I used VASP 6.6.1 with PBE+D3(BJ) to calculate the outward shift of the neighbours, maximum shift of a host atom and maximum gap near the Fermi level of the 16 antimony vacancies in crystals that contain selenium in this table.

| crystal | crystal structure | defect | mean outward shift of neighbours (Å) | max. shift of a host atom (Å) | max. gap near the Fermi level (eV) |
|---|---|---|---|---|---|
| Sb2SeSI2 | Pmn2_1 | Sb vacancy (5-fold site), cell of 23 atoms | -0.6 | 2.200 | 0.657 |
| Sb4Se3SI4 | Pm | Sb vacancy (site 2 of 4), cell of 23 atoms | -0.5 | 2.040 | 0.929 |
| SbSeBr | Pnma | Sb vacancy, cell of 23 atoms | -0.3 | 1.941 | 0.421 |
| Sb2As2Te3Se3 | R3m | Sb vacancy (site 1 of 2), cell of 29 atoms | -0.1 | 0.323 | 0.323 |
| ScSb3Te2Se4 | R3m | Sb vacancy (site 2 of 3), cell of 29 atoms | -0.1 | 0.263 | 0.453 |
| Sb6Te8Se | Cm | Sb vacancy (site 1 of 6), cell of 29 atoms | -0.1 | 0.243 | 0.227 |
| BiSb3Te4Se2 | Pm | Sb vacancy (site 2 of 3), cell of 29 atoms | 0.0 | 0.185 | 0.287 |
| Bi2Sb2Te3Se3 | R3m | Sb vacancy (site 2 of 2), cell of 29 atoms | 0.0 | 0.138 | 0.271 |
| BiSb3Te5Se | R3m | Sb vacancy (site 2 of 3), cell of 29 atoms | 0.0 | 0.150 | 0.310 |
| Sb4Te5Se | R-3m | Sb vacancy (next to 3 Se and 3 Te), cell of 29 atoms | 0.0 | 0.155 | 0.285 |
| Sb2TeSe2 | R-3m | Sb vacancy, cell of 34 atoms | 0.0 | 0.173 | 0.413 |
| Sb4SeS5 | Cm | Sb vacancy (site 4 of 4), cell of 29 atoms | 0.0 | 0.171 | 0.274 |
| Sb2Te2Se | R-3m | Sb vacancy, +2% biaxial strain in the (0001) plane, cell of 34 atoms | 0.0 | 0.105 | 0.204 |
| Bi2Sb2Te5Se | R3m | Sb vacancy (next to 3 Se and 3 Te), cell of 29 atoms | 0.1 | 0.188 | 0.462 |
| Sb2TeSe | P3m1 | Sb vacancy (site 1 of 6), cell of 35 atoms | 0.1 | 0.182 | 0.207 |
| ScSb3Te4Se2 | Pm | Sb vacancy (site 2 of 3), cell of 29 atoms | 0.1 | 0.552 | 0.343 |

The maximum gap near the Fermi level ranges from 0.204 eV for the Sb vacancy in Sb2Te2Se to 0.929 eV for the Sb vacancy in Sb4Se3SI4. As a rule in this table, a larger maximum shift of a host atom goes together with a larger maximum gap near the Fermi level. I note the Sb vacancy in Sb6Te8Se against the Sb vacancy in BiSb3Te5Se as an exception: the maximum shift of a host atom is 0.243 Å vs. 0.150 Å, so the maximum shift of a host atom of the Sb vacancy in Sb6Te8Se is larger, while its maximum gap near the Fermi level, 0.227 eV, is smaller than the 0.310 eV I get for the Sb vacancy in BiSb3Te5Se. Averaged over the 3 crystals that contain sulfur, the maximum gap near the Fermi level is 0.620 eV. For the rest it is 0.324 eV.